**Point defects in crystals that contain tantalum compared by outward shift of the neighbours and maximum shift of a host atom**

We calculated the outward shift of the neighbours and maximum shift of a host atom for 11 point defects in crystals that contain tantalum, using PBEsol in the unnamed code, and collected the results in the table that follows.

| crystal | crystal structure | defect | mean outward shift of neighbours (Å) | max. shift of a host atom (Å) |
|---|---|---|---|---|
| TaGaCd2P4 | Pmm2 | Cd vacancy, cell of 31 atoms | -0.310 | 1.2 |
| Ba2ScTaO6 | P4/mmm | Sc-on-Ba antisite, cell of 30 atoms | -0.061 | 0.5 |
| SrTaNO2 | C2/m | O vacancy (site 4 of 4), cell of 39 atoms | -0.026 | 0.3 |
| Ti3Ta2Si3 | Ama2 | Si vacancy (site 3 of 3), cell of 31 atoms | -0.007 | 0.2 |
| Ta2NbAl12W | Pmmm | Ta vacancy, cell of 31 atoms | -0.038 | 0.2 |
| TaCr2 | P6_3/mmc | Cr vacancy (site 1 of 2), cell of 35 atoms | -0.077 | 0.1 |
| TaAlO4 | Pbcn | O vacancy (next to 1 Al and 2 Ta), cell of 47 atoms | -0.008 | 0.1 |
| Ta3B4 | Immm | B vacancy (9-fold site), cell of 34 atoms | 0.003 | 0.0 |
| Ti2TaNbRu4 | P4/mmm | Ti-on-Nb antisite, cell of 32 atoms | -0.025 | 0.0 |
| TiTaW | Imma | W-on-Ta antisite, cell of 36 atoms | -0.011 | 0.0 |
| TaNbAl6 | Cmmm | Nb-on-Ta antisite, cell of 32 atoms | 0.001 | 0.0 |

Looking across the table, a larger outward shift of the neighbours tends to come with a smaller maximum shift of a host atom. The tendency does not hold for every pair. The O vacancy in SrTaNO2 has the larger outward shift of the neighbours (-0.026 Å against -0.077 Å for the Cr vacancy in TaCr2), yet its maximum shift of a host atom of 0.3 Å is larger than that of the Cr vacancy in TaCr2, at 0.1 Å.